Maximum atomic spin moment and band gap in crystals that contain fluorine

Calculated with r2SCAN+rVV10 in the unnamed plane-wave code: maximum atomic spin moment and band gap of 7 crystals that contain fluorine. These calculations used structures already relaxed with r2SCAN. Mean atomic masses come from the formulas, not from the calculations.

```
crystal           mean atomic mass (u)  max. spin moment of an atom (μB)  band gap (eV)
LiCoF4 (P2_1/c)                     24                             3.055            1.1
CoF2 (P4_2/mnm)                     32                             2.591            1.7
MnNiF6 (R-3)                        28                             2.651            1.9
FeF2 (P4_2/mnm)                     31                             3.391            1.3
In2NiF4 (I4/mmm)                    52                             1.718            2.1
NiF2 (P4_2/mnm)                     32                             1.704            3.0
In2CoF4 (I4/mmm)                    52                             2.601            0.7
```

Maximum atomic spin moment and band gap tend to move in opposite directions. A larger maximum atomic spin moment usually comes with a smaller band gap. Against the trend, FeF2 has a larger maximum atomic spin moment than In2CoF4, 3.391 μB against 2.601 μB, and a band gap that is larger, 1.3 eV against 0.7 eV. Mean maximum atomic spin moment: 2.024 μB for the 3 crystals that contain nickel, 2.909 μB for the others. Of all entries, FeF2 shows the largest maximum atomic spin moment (3.391 μB) and NiF2 the smallest (1.704 μB). The maximum atomic spin moment of CoF2 (2.591 μB) hardly differs from that of In2CoF4 (2.601 μB). Their band gap, at 1.7 eV and 0.7 eV, differs a good deal.